## Calculated values of density of states near the Fermi level and maximum atomic spin moment: germanium-doped crystals

The table lists the density of states near the Fermi level and maximum atomic spin moment of 17 germanium-doped crystals, calculated with PBEsol in the unnamed code.

```
crystal	crystal structure	defect	DOS within 0.4 eV of the Fermi level (states/eV per atom)	max. spin moment of an atom (μB)
MnCuSb	I-4m2	Ge-doped, cell of 24 atoms	0.383	3.769
Ba2Mn3As2O2	I-4m2	Ge-doped, cell of 36 atoms	0.363	3.484
MnNi2Sb	Heusler	Ge-doped, cell of 32 atoms	0.586	3.457
Mn3AlIr4	Im-3m	Ge-doped, cell of 32 atoms	0.570	3.401
GaFeCo2	Heusler	Ge-doped, cell of 32 atoms	0.534	2.782
Fe8Co3Ni	Pm-3m	Ge-doped, cell of 24 atoms	0.887	2.676
Fe11Si5	Pm-3m	Ge-doped, cell of 32 atoms	0.792	2.580
GaFe3	Cu3Au type	Ge-doped, cell of 32 atoms	0.650	2.353
Fe3Sn	P6_3/mmc	Ge-doped, cell of 24 atoms	0.771	2.188
Fe5SiB2	I4/mcm	Ge-doped, cell of 32 atoms	0.910	1.901
Al2NiO4	spinel	Ge-doped, cell of 56 atoms	0.436	1.495
SrRuP2O8	C2/m	Ge-doped, cell of 36 atoms	0.232	1.296
Fe2Si	I4/mmm	Ge-doped, cell of 27 atoms	0.872	1.226
NbAlCo2	Heusler	Ge-doped, cell of 32 atoms	0.555	1.060
TiAlCo2	Heusler	Ge-doped, cell of 32 atoms	0.572	0.676
CoPdSi	P-62m	Ge-doped, cell of 27 atoms	0.813	0.490
Co3RuSi4	R3	Ge-doped, cell of 32 atoms	0.518	0.279
```

The maximum atomic spin moment and the density of states near the Fermi level do not appear to be related in any consistent way here. The maximum atomic spin moment ranges from 0.279 μB for Ge-doped Co3RuSi4 to 3.769 μB for Ge-doped MnCuSb.